Table lists 15 crystals of space group Fm-3m that contain oxygen with formation energy, band gap and lattice parameter a, calculated with PBE in CP2K. Mean atomic mass is not a calculated result. It follows from the formula.

| crystal | formation energy (eV/atom) | mean atomic mass (u) | band gap (eV) | a (Å) |
|---|---|---|---|---|
| Ba2TaSnO6 | -2.5545 | 67.0 | 0.00 | 8.54 |
| BaSrTa2O6 | -2.9307 | 68.3 | 0.00 | 8.16 |
| Ba2ZnSeO6 | -1.6808 | 51.5 | 0.00 | 8.10 |
| Sr2SnPbO6 | -1.7872 | 59.7 | 0.00 | 8.46 |
| BaBiO3 | -1.7497 | 78.9 | 0.00 | 8.91 |
| Zn6SnPbO2 | -0.0868 | 75.0 | 0.00 | 8.80 |
| Ba2ZrNbO6 | -3.0452 | 55.5 | 0.00 | 8.39 |
| InPb2BiO6 | -0.9646 | 83.4 | 0.00 | 8.51 |
| PbAsO3 | -0.9490 | 66.0 | 0.33 | 8.06 |
| NaLaSn2O6 | -1.8031 | 49.5 | 0.86 | 8.18 |
| Sr2VGaO6 | -2.5104 | 39.2 | 1.38 | 7.81 |
| Ca2LiReO6 | -2.3323 | 36.9 | 1.71 | 7.75 |
| Sr2HfPbO6 | -2.5042 | 65.7 | 2.17 | 8.43 |
| ScNbPb2O6 | -2.2490 | 64.8 | 2.47 | 8.20 |
| BaCaHf2O6 | -3.3687 | 63.0 | 3.62 | 8.29 |

Range of lattice parameter a: from 7.75 Å for Ca2LiReO6 to 8.91 Å for BaBiO3. In most rows a higher mean atomic mass goes with a larger lattice parameter a. BaSrTa2O6 vs Sr2SnPbO6: the mean atomic mass of BaSrTa2O6 is higher (68.3 u vs 59.7 u), its lattice parameter a smaller (8.16 Å vs 8.46 Å). Contrary to the trend. PbAsO3 and Ba2ZrNbO6 also go against the trend: PbAsO3 has the higher mean atomic mass (66.0 u vs. 55.5 u), but its lattice parameter a is smaller (8.06 Å vs. 8.39 Å).